# Crystals of space group Fmm2: volume per atom, density and density of states near the Fermi level

Calculated values of volume per atom, density and density of states near the Fermi level are given below for 6 crystals of space group Fmm2. All calculations used LDA and were run in VASP 6.6.1.

| crystal | volume per atom (Å³) | density (g/cm³) | DOS within 0.2 eV of the Fermi level (states/eV per atom) |
|---|---|---|---|
| TaWMo | 15.876 | 16.063 | 0.463 |
| MnFe2CoB2 | 8.269 | 8.273 | 0.985 |
| NbWMo | 15.832 | 13.030 | 0.484 |
| Fe3NiB2 | 8.310 | 8.255 | 1.027 |
| Fe2CoNiB2 | 8.227 | 8.441 | 1.134 |
| Fe3CoB2 | 8.268 | 8.304 | 0.848 |

There is a general tendency for the volume per atom to be smaller where the density of states near the Fermi level is higher. Fe3NiB2 and Fe3CoB2 are an exception: the density of states near the Fermi level of Fe3NiB2 is higher (1.027 states/eV per atom against 0.848 states/eV per atom), but its volume per atom of 8.310 Å³ is larger than that of Fe3CoB2 (8.268 Å³). The 3 crystals that contain cobalt have a mean volume per atom of 8.255 Å³, against 13.339 Å³ for the remainder. Densities from LDA are usually a little high, as the volumes it gives are slightly smaller than measured.